### Young's modulus, density and lattice parameter a for a set of crystals of space group P3m1 that contain oxygen

The table lists Young's modulus, density and lattice parameter a for 7 crystals of space group P3m1 that contain oxygen, calculated with PBE in Quantum ESPRESSO.

```
crystal      Young's modulus (GPa)  density (g/cm³)   a (Å)
LuYO3                          109              7.9  3.6045
MgHgO2                          58              7.1  3.4240
LaLuSO2                         44              5.8  3.9640
MgZn2CdO4                       92              5.2  3.3584
YAlO3                          105              4.3  3.3237
MgZnO2                         118              4.1  3.2977
CaCdH2Cl2O2                     33              3.3  3.7997
```

Of all entries, MgZnO2 shows the highest Young's modulus (118 GPa) and CaCdH2Cl2O2 the lowest (33 GPa). Where the lattice parameter a is larger, the Young's modulus is usually lower. The tendency does not hold for LuYO3 compared with MgZn2CdO4. With lattice parameter a values of 3.6045 Å and 3.3584 Å, their Young's moduli are 109 GPa and 92 GPa, so the Young's modulus of LuYO3 is higher.